**Computed Fermi velocity and density of states near the Fermi level for crystals of space group Pmm2**

Below are 14 crystals of space group Pmm2. Their Fermi velocity and density of states near the Fermi level were calculated with PBE. The program was FLEUR. Note the difference between the columns. The mean atomic mass follows from the formula, not from the calculations.

| crystal | mean Fermi velocity (×10⁵ m/s) | DOS within 0.2 eV of the Fermi level (states/eV per atom) | mean atomic mass (u) |
|---|---|---|---|
| AlGaSbN | 7.3 | 0.310 | 58 |
| GaSbAsN | 5.3 | 0.250 | 70 |
| AlGaAsN | 4.8 | 0.170 | 46 |
| NiIrW2 | 4.2 | 0.683 | 155 |
| MgCuPBr | 4.0 | 0.299 | 50 |
| WMoSiC | 3.8 | 0.475 | 80 |
| TiTaCu2 | 3.5 | 0.710 | 89 |
| TiVCu2 | 3.3 | 0.791 | 56 |
| MgCuPI | 3.2 | 0.497 | 61 |
| ZnFeNiAg | 3.0 | 0.832 | 72 |
| LiNbSO | 2.9 | 0.312 | 37 |
| TaCo2Ni | 2.7 | 0.845 | 89 |
| NiCu2Pt | 2.7 | 1.008 | 95 |
| Co2NiCu | 2.6 | 1.073 | 60 |

Compare the Fermi velocity with the density of states near the Fermi level. Where the Fermi velocity is higher, the density of states near the Fermi level tends to be lower. An exception is TiTaCu2. Its Fermi velocity of 3.5 ×10⁵ m/s is higher than the 2.9 ×10⁵ m/s of LiNbSO. Its density of states near the Fermi level of 0.710 states/eV per atom is higher than the 0.312 states/eV per atom of LiNbSO.

AlGaSbN and AlGaAsN are another exception. AlGaSbN has the higher Fermi velocity, with 7.3 ×10⁵ m/s against 4.8 ×10⁵ m/s. Yet its density of states near the Fermi level of 0.310 states/eV per atom is higher than that of AlGaAsN, which is 0.170 states/eV per atom. Averaged over the 3 crystals that contain gallium, the Fermi velocity is 5.8 ×10⁵ m/s. Averaged over the others, it is 3.3 ×10⁵ m/s.